This table covers 20 crystals of space group Cmcm. Its columns give the densities, computed with PBEsol using the unnamed code. The mean atomic mass is not a calculated result. It follows directly from the formula.

```
crystal,mean atomic mass (u),density (g/cm³)
K,39.1,0.9
Na,23.0,1.0
KB3H8,6.6,1.2
H6C2SO2,8.6,1.4
MgSi,26.2,2.3
C,12.0,3.3
TiSi2,34.7,4.1
AlCrB,29.9,4.9
ZrSi2,49.1,5.0
SnSe,98.8,6.4
Ge,72.6,6.6
PbS,119.6,7.9
HfSi2,78.2,8.2
NiGe,65.7,8.5
Cu,63.5,8.9
Ta3N5,76.6,10.0
Ag,107.9,10.7
HfN,96.2,12.2
Pt3Ge2,146.1,15.2
Au,197.0,19.2
```

Au has the highest density here, 19.2 g/cm³. K has the lowest, 0.9 g/cm³. Now compare the mean atomic mass with the density. Crystals whose mean atomic mass is higher mostly have a higher density too. This is a tendency, not a strict rule. K and C break the pattern. The mean atomic mass of K is higher: 39.1 u against 12.0 u. But its density is lower: 0.9 g/cm³ against 3.3 g/cm³. Density is mean atomic mass over volume per atom. K has the heavier atoms. But its volume per atom is 72.83 Å³, against 6.09 Å³ for C. That difference is big enough to make K less dense than C. The same thing happens with SnSe and Cu. SnSe has a mean atomic mass of 98.8 u, and Cu has 63.5 u. That gives SnSe the higher mean atomic mass. But in density it is 6.4 g/cm³ against 8.9 g/cm³, so SnSe's density is lower. SnSe has the heavier atoms, yet it is less dense than Cu. The reason is that its atoms take up more room. Its volume per atom is 25.52 Å³, against 11.87 Å³ for Cu. Density is mean atomic mass over volume per atom. So the extra volume outweighs the extra mass. Take this series: TiSi2 4.1 g/cm³, ZrSi2 5.0 g/cm³, HfSi2 8.2 g/cm³. One element steps down its group. With each step the density increases.